Crystals that contain copper: elastic constant C13 and density

The table lists the elastic constant C13 and density of 14 crystals that contain copper, calculated with PET-OMat-S in UPET.

| crystal | C13 (GPa) | density (g/cm³) |
|---|---|---|
| CoCuPt2 (R3m) | 125 | 15.42 |
| CoCuW4 (R-3m) | 211 | 14.71 |
| Co4Ni3Cu (P-4m2) | 151 | 9.03 |
| AlCuAg2 (P3m1) | 73 | 8.05 |
| Cu2SnSb (P-6m2) | 56 | 7.83 |
| NiCuTeSe (R3m) | 70 | 7.65 |
| AlNi2Cu (P3m1) | 84 | 7.44 |
| Al2NiCu4 (R3m) | 84 | 6.91 |
| TiNbAl2Cu4 (P4/mmm) | 128 | 6.70 |
| GaCuHg2S4 (I-4) | 51 | 6.07 |
| Zr2CuAgSi4 (P-4m2) | 76 | 5.93 |
| CrCuS2 (P-3m1) | 65 | 4.90 |
| Al6CuRu (P-6m2) | 52 | 4.37 |
| K4CuAs2 (R-3m) | 7 | 2.41 |

Elastic constant C13 and density mostly rise together: a higher elastic constant C13 usually means a higher density. This does not hold for TiNbAl2Cu4 and AlCuAg2. The elastic constant C13 of TiNbAl2Cu4, 128 GPa, exceeds the 73 GPa of AlCuAg2, but the density of TiNbAl2Cu4 is lower: 6.70 g/cm³ against 8.05 g/cm³.